**Crystals of space group Cm that contain sulfur: calculated density, formation energy and mean nearest-neighbour distance**

For 8 crystals of space group Cm that contain sulfur, the table reports density, formation energy and mean nearest-neighbour distance. All entries come from SevenNet-l3i5 calculations run in SevenNet 0.13.0.

| crystal | density (g/cm³) | formation energy (eV/atom) | mean nearest-neighbour distance (Å) |
|---|---|---|---|
| Mg2Zn2Cd2SO5 | 4.74 | -1.4714 | 2.06 |
| HfSnSO3 | 7.05 | -2.0200 | 2.13 |
| Zn2TeS | 4.85 | -0.5730 | 2.46 |
| Cd4TeSeS2 | 5.07 | -0.5716 | 2.63 |
| Ba3PbS2O10 | 4.81 | -2.1303 | 1.82 |
| Mg3Zn3Se2S4 | 3.88 | -0.9132 | 2.41 |
| Hg4TeSeS2 | 7.36 | -0.1371 | 2.65 |
| Zn4TeSeS2 | 4.72 | -0.6519 | 2.43 |

Crystals with a higher formation energy mostly have a larger mean nearest-neighbour distance as well, though not without exceptions. Consider Mg2Zn2Cd2SO5 and HfSnSO3. Although the formation energy of Mg2Zn2Cd2SO5 is higher (-1.4714 eV/atom against -2.0200 eV/atom), its mean nearest-neighbour distance is smaller: 2.06 Å against 2.13 Å. Along the series Zn4TeSeS2 -0.6519 eV/atom, Cd4TeSeS2 -0.5716 eV/atom, Hg4TeSeS2 -0.1371 eV/atom, only one element changes, moving down its group, and the formation energy rises at each step. At -0.1371 eV/atom, the formation energy of Hg4TeSeS2 is the highest listed. Ba3PbS2O10 sits at the other end with -2.1303 eV/atom.